**Effective hole mass and minimum direct gap of crystals that contain indium**

Listed below are the effective hole mass and minimum direct gap of 11 crystals that contain indium, as calculated with PBE in CP2K. For the crystal structures, a prior relaxation with LDA was used. No calculation is needed for the mean atomic mass, which follows from the formula alone.

```
crystal            mean atomic mass (u)  hole mass (mₑ)  minimum direct gap (eV)
AlInO3 (P6_3/mmc)                    38           1.448                    2.866
Sc3AlIn2N6 (C2/m)                    40           0.308                    0.943
AlIn3O6 (R3)                         47           2.424                    2.054
Cs2In2Br3F3 (R3m)                    79           1.261                    2.841
AlGaIn4N6 (P3m1)                     53           0.181                    0.398
GaInS3 (Cm)                          56           0.905                    1.318
NbInO4 (Cmmm)                        45           1.878                    2.097
AlGa2InAs4 (Cm)                      73           0.105                    0.625
GaIn2AsP2 (Imm2)                     73           0.121                    0.697
In2BAsP2 (Imm2)                      63           0.134                    0.731
AlIn2AsP2 (Imm2)                     66           0.183                    1.192
```

The largest effective hole mass in the table belongs to AlIn3O6, at 2.424 mₑ, and the smallest to AlGa2InAs4, at 0.105 mₑ. On the whole, minimum direct gap follows effective hole mass: where the effective hole mass is larger, the minimum direct gap tends to be larger.

Against this tendency, AlIn3O6 has a larger effective hole mass than AlInO3 (2.424 mₑ against 1.448 mₑ) but a smaller minimum direct gap (2.054 eV against 2.866 eV). With an effective hole mass of 0.181 mₑ against 0.121 mₑ for GaIn2AsP2, AlGaIn4N6 has the larger effective hole mass of the two. Here too the tendency fails, since the minimum direct gap of AlGaIn4N6 (0.398 eV) is smaller than that of GaIn2AsP2 (0.697 eV). The 3 crystals that contain oxygen have a mean effective hole mass of 1.917 mₑ. For the others, the mean is 0.400 mₑ.